**Table of density, formation energy and volume per atom for crystals that contain germanium**

I calculated the density, formation energy and volume per atom for 11 crystals that contain germanium with PW91, using GPAW 26.7.0, and list the results below.

| crystal | structure | density (g/cm³) | formation energy (eV/atom) | volume per atom (Å³) |
|---|---|---|---|---|
| Si3Ge5 | P-43m | 4.133 | 0.03 | 22.469 |
| Si2Ge3C | I-4m2 | 4.260 | 0.39 | 18.584 |
| ZrSiGeC | R3m | 4.499 | -0.03 | 18.820 |
| Si2Ge5Sn | P3m1 | 4.595 | 0.06 | 24.306 |
| Ti4AlSi4Ge3 | C2 | 4.973 | -0.43 | 15.268 |
| NbSiGeC | R3m | 4.994 | 0.29 | 17.092 |
| SnGeSiC | R3m | 5.051 | 0.37 | 19.022 |
| ScTaGe2O6 | Fm-3m | 5.959 | -2.03 | 13.017 |
| VGe3 | Pm-3n | 6.703 | 0.22 | 16.651 |
| AlNi2Ge | Heusler | 7.266 | -0.36 | 12.398 |
| Co3IrSi3Ge | R3 | 9.048 | -0.43 | 12.064 |

As a rule, a larger volume per atom goes with a lower density here, with some exceptions. The tendency does not hold for Si2Ge5Sn and Si2Ge3C. Although Si2Ge5Sn has the larger volume per atom, 24.306 Å³ compared with 18.584 Å³, its density of 4.595 g/cm³ is higher than the 4.260 g/cm³ of Si2Ge3C. Si2Ge5Sn is denser than Si2Ge3C even though its volume per atom is larger. The reason is that its atoms are heavier on average, 67.3 u against 47.7 u, and density is the mean atomic mass divided by the volume per atom. I see the same kind of exception when comparing SnGeSiC with Ti4AlSi4Ge3. The volume per atom of SnGeSiC is larger, 19.022 Å³ against 15.268 Å³, yet the density of SnGeSiC is higher, 5.051 g/cm³ against 4.973 g/cm³ for Ti4AlSi4Ge3.